PBEsol calculations in VASP gave the density, volume per atom and electronic permittivity listed here for 12 crystals of three elements. Unlike the other columns, the mean atomic mass is fixed by the formula.

| crystal | density (g/cm³) | volume per atom (Å³) | electronic relative permittivity | mean atomic mass (u) |
|---|---|---|---|---|
| Li2ZrN2 (P-3m1) | 4.43 | 9.98 | 7.718 | 26.6 |
| Hf3GeO8 (P-43m) | 9.74 | 10.46 | 4.957 | 61.3 |
| LaAlO3 (Imma) | 6.58 | 10.79 | 4.756 | 42.8 |
| SrSi6N8 (Imm2) | 3.46 | 11.77 | 4.673 | 24.5 |
| AgBF4 (Cmcm) | 4.04 | 13.33 | 2.209 | 32.4 |
| CaSb2O6 (P-31m) | 5.22 | 13.43 | 3.610 | 42.2 |
| MgGeO2 (Pm) | 3.85 | 13.89 | 4.744 | 32.2 |
| RbNaF2 (P4/mmm) | 3.30 | 18.42 | 2.038 | 36.6 |
| K4H3F (Pm-3m) | 1.78 | 20.78 | 2.614 | 22.3 |
| Mg3Se2S (I-4m2) | 2.92 | 24.88 | 4.542 | 43.8 |
| Ba2SO (R-3m) | 5.23 | 25.62 | 4.917 | 80.7 |
| Rb4ClF3 (Pm-3m) | 3.42 | 26.36 | 2.181 | 54.3 |

In most pairs of crystals, the one with the higher density also has the higher electronic permittivity. LaAlO3 goes against this: its density is higher than that of Li2ZrN2 (6.58 g/cm³ against 4.43 g/cm³), yet its electronic permittivity is lower (4.756 against 7.718). AgBF4 is another exception: its density is higher than that of Mg3Se2S (4.04 g/cm³ against 2.92 g/cm³), yet its electronic permittivity of 2.209 is lower than the 4.542 of Mg3Se2S.